The table lists the gap between filled and empty levels and maximum atomic spin moment of 9 oxygen-doped crystals that contain fluorine, calculated with PBE in Quantum ESPRESSO.

| crystal | crystal structure | defect | gap between filled and empty levels (eV) | max. spin moment of an atom (μB) |
|---|---|---|---|---|
| MnCoF4 | Cmm2 | O-doped, cell of 24 atoms | 0.340 | 4.1 |
| CrF3 | R-3c | O-doped, cell of 32 atoms | 0.365 | 2.3 |
| CaF2 | fluorite | O-doped, cell of 24 atoms | 0.000 | 0.8 |
| Cs3AlF6 | Fm-3m | O-doped, cell of 40 atoms | 0.000 | 0.7 |
| KAuF4 | I4/mcm | O-doped, cell of 24 atoms | 0.565 | 0.7 |
| NaBiF4 | R-3m | O-doped, cell of 24 atoms | 0.909 | 0.5 |
| Ca3PbF8 | Cmmm | O-doped, cell of 24 atoms | 0.755 | 0.5 |
| Pb2BrClF2 | P4mm | O-doped, cell of 24 atoms | 0.337 | 0.4 |
| MgHgF4 | Cmmm | O-doped, −0.8% biaxial strain in the (100) plane, cell of 24 atoms | 0.022 | 0.4 |

Sorted by gap between filled and empty levels, the crystals show no systematic order in maximum atomic spin moment. Similar gaps between filled and empty levels do not imply similar maximum atomic spin moments. O-doped MnCoF4 has a gap between filled and empty levels of 0.340 eV and O-doped Pb2BrClF2 one of 0.337 eV, yet their maximum atomic spin moments are 4.1 μB and 0.4 μB.